### Calculated values of maximum zone-centre phonon frequency without LO shift, Young's modulus and longitudinal speed of sound, crystals of space group R3m

The following 11 crystals of space group R3m were calculated with SevenNet-0 in SevenNet 0.13.0. The table gives their maximum zone-centre phonon frequency without LO shift, Young's modulus and longitudinal speed of sound.

| crystal | max. phonon at Γ, no LO shift (cm⁻¹) | Young's modulus (GPa) | longitudinal speed of sound (km/s) |
|---|---|---|---|
| NaBiTeSe | 143.9 | 33 | 2.789 |
| MgMnS2 | 308.9 | 51 | 5.465 |
| Zn2CuGeO4 | 526.1 | 55 | 4.844 |
| CaTiO2F2 | 718.6 | 80 | 6.584 |
| Al2CuAg | 383.9 | 84 | 4.928 |
| Al2PN | 574.5 | 94 | 6.915 |
| V2GeC | 512.4 | 126 | 6.163 |
| YZnGaO4 | 634.7 | 138 | 6.356 |
| Ga4InN5 | 663.2 | 192 | 6.540 |
| Sc2Al3In2N7 | 681.2 | 214 | 7.249 |
| Hf2Ti2TaN5 | 560.2 | 243 | 6.065 |

Crystals with a higher longitudinal speed of sound tend to have a higher maximum zone-centre phonon frequency without LO shift as well, though not without exception. Compare MgMnS2 and Zn2CuGeO4: the longitudinal speed of sound is 5.465 km/s for MgMnS2 and 4.844 km/s for Zn2CuGeO4, so MgMnS2 has the higher longitudinal speed of sound. Its maximum zone-centre phonon frequency without LO shift is nevertheless lower, at 308.9 cm⁻¹ against 526.1 cm⁻¹. Likewise, Al2PN has a higher longitudinal speed of sound than Ga4InN5 (6.915 km/s and 6.540 km/s), while its maximum zone-centre phonon frequency without LO shift of 574.5 cm⁻¹ is lower than the 663.2 cm⁻¹ found for Ga4InN5. The largest and smallest values of maximum zone-centre phonon frequency without LO shift are found for CaTiO2F2 (718.6 cm⁻¹) and NaBiTeSe (143.9 cm⁻¹) respectively.